Each row of the table belongs to one of 14 crystals of four elements and shows its effective electron mass and band gap, as SIESTA calculates them with PBEsol.

| crystal | electron mass (mₑ) | band gap (eV) |
|---|---|---|
| La2YAlO6 (P4/mmm) | 0.612 | 1.71 |
| KZr2AlO6 (Amm2) | 0.629 | 3.30 |
| ZnCdHgTe3 (Imm2) | 0.030 | 0.32 |
| GaInBi2O6 (P-6m2) | 0.377 | 1.25 |
| Al2In3As2P3 (Cm) | 0.079 | 1.00 |
| Lu2SiGeO7 (Cm) | 0.437 | 4.15 |
| Li12MoTeN8 (P-4m2) | 0.709 | 2.63 |
| ZnCdHg2S4 (P-42m) | 0.064 | 0.52 |
| Mg2Zn5CdSe8 (R3m) | 0.106 | 1.09 |
| Cs2AgBiCl6 (Fm-3m) | 0.369 | 1.63 |
| MgAl4HgO8 (F-43m) | 0.289 | 2.60 |
| HfSi2GeO8 (I-4) | 0.418 | 2.32 |
| Al2Ga3InN6 (Cm) | 0.197 | 1.87 |
| YAl2BiO6 (I-42m) | 0.290 | 2.62 |

As a rule, the effective electron mass is larger where the band gap is larger. Compare YAl2BiO6 with La2YAlO6: the band gap is 2.62 eV for YAl2BiO6 and 1.71 eV for La2YAlO6, while the effective electron mass is 0.290 mₑ and 0.612 mₑ. So the crystal with the larger band gap here has the smaller effective electron mass.

MgAl4HgO8 and GaInBi2O6 also break the tendency: MgAl4HgO8 has the larger band gap, 2.60 eV against 1.25 eV, but its effective electron mass of 0.289 mₑ is smaller than the 0.377 mₑ of GaInBi2O6. With 2.63 eV and 2.60 eV, Li12MoTeN8 and MgAl4HgO8 almost match in band gap, yet they reach an effective electron mass of 0.709 mₑ and 0.289 mₑ. The band gaps here come from PBEsol, which usually gives smaller values than measurements do.